# Band gap, net spin moment per atom and density of crystals that contain strontium

The table below gives band gap, net spin moment per atom and density for 9 crystals that contain strontium. All values were obtained from r2SCAN calculations carried out in VASP.

\begin{tabular}{lrrrr}
\hline
crystal & structure & band gap (eV) & net moment per atom (μB) & density (g/cm³) \\
\hline
Sr2FeBiO6 & Fm-3m & 0.00 & 0.494 & 6.7 \\
SrLaTiFeO6 & F-43m & 0.85 & 0.500 & 5.9 \\
Sr2CuSO6 & I4/m & 0.55 & 0.100 & 5.5 \\
Sr2CoWO6 & Fm-3m & 0.00 & 0.300 & 6.9 \\
Sr2TiRuO6 & Fm-3m & 0.00 & 0.200 & 5.8 \\
SrLuFe2O5 & P4/mmm & 0.00 & 0.948 & 6.9 \\
Sr2ZrRuO6 & P4/mmm & 0.00 & 0.215 & 5.8 \\
SrNiO2 & P4/mmm & 0.00 & 0.251 & 5.7 \\
Sr2RuSnO6 & I4/m & 0.31 & 0.200 & 6.3 \\
\hline
\end{tabular}

A higher density is mostly accompanied by a larger net spin moment per atom in this set, though not in every case. Sr2RuSnO6 runs against this trend. Its density is higher than that of SrNiO2 (6.3 g/cm³ against 5.7 g/cm³), yet its net spin moment per atom is smaller (0.200 μB against 0.251 μB). Sr2CoWO6 and SrLaTiFeO6 also depart from the trend. Although Sr2CoWO6 has the higher density of the two, 6.9 g/cm³ compared with 5.9 g/cm³, its net spin moment per atom is smaller, 0.300 μB against 0.500 μB. A mean density of 6.5 g/cm³ is found for the 3 crystals that contain iron, compared with 6.0 g/cm³ for the rest.